The density, elastic constant C33 and bulk modulus of 12 crystals of two elements are listed in the table below. All values were calculated at the r2SCAN level with the unnamed code.

```
crystal  structure  density (g/cm³)  C33 (GPa)  bulk modulus (GPa)
SrSi2         R-3m              3.2        140               60.57
GeO2      P4_12_12              3.9         43               20.53
VSi2        P6_222              4.7        478              188.86
SiGe4         R-3m              4.8        172               76.66
Ge3N4       P6_3/m              5.3        436              199.01
TaAl3       I4/mmm              7.0        302              143.10
Mo2N         P-31m              9.4        405              313.57
RuSn2       I4/mcm              9.6        218              133.06
TaAs2       I4/mmm             11.0        260              152.83
MoPb2       P6_222             12.8        213               99.17
Ta2Mo3        R-3m             13.1        333              247.24
CuIr2       I4/mcm             18.2        435              272.90
```

The highest bulk modulus in the table is found for Mo2N (313.57 GPa), and the lowest for GeO2 (20.53 GPa). A tendency for the bulk modulus to be higher in crystals whose elastic constant C33 is higher can be seen in the table. This tendency does not hold for VSi2 and Mo2N. Although VSi2 has the higher elastic constant C33 of the two (478 GPa against 405 GPa), its bulk modulus, 188.86 GPa, is lower than that of Mo2N, 313.57 GPa.